# Volume per atom and density in crystals of space group R-3m that contain oxygen, calculated values

For 10 crystals of space group R-3m that contain oxygen, the table gives the volume per atom and density as calculated with PET-MAD-S 1.6 using UPET 0.3.1. The mean atomic mass is derived from the formula alone. Some of these crystals exist only on paper, and calculations of this kind do not show which of them can be made.

```
crystal     volume per atom (Å³)  density (g/cm³)  mean atomic mass (u)
Ba2CuClO2                   25.1            4.465                    68
Rb2CdSe2O6                  17.1            4.741                    49
Sr2TeO                      25.9            5.102                    80
Li2TaCo3O8                   9.6            6.160                    36
NaRhO2                      10.6            6.173                    39
LiMoO2                       8.9            6.280                    34
BaHgO2                      23.8            6.440                    92
AlHgO2                      11.5            9.395                    65
Re2PbO6                     12.9            9.666                    75
CuPtO2                      11.0           10.955                    73
```

Crystals with a larger volume per atom tend to have a higher mean atomic mass, though not in every case. One exception is Rb2CdSe2O6. It has a larger volume per atom than CuPtO2, 17.1 Å³ against 11.0 Å³, but a lower mean atomic mass, 49 u against 73 u.

Likewise, Ba2CuClO2 does not follow the tendency relative to Re2PbO6. Its volume per atom is larger (25.1 Å³ against 12.9 Å³), and its mean atomic mass is nevertheless lower (68 u against 75 u). At 25.9 Å³, the volume per atom of Sr2TeO is the largest in the table. That of LiMoO2, at 8.9 Å³, is the smallest.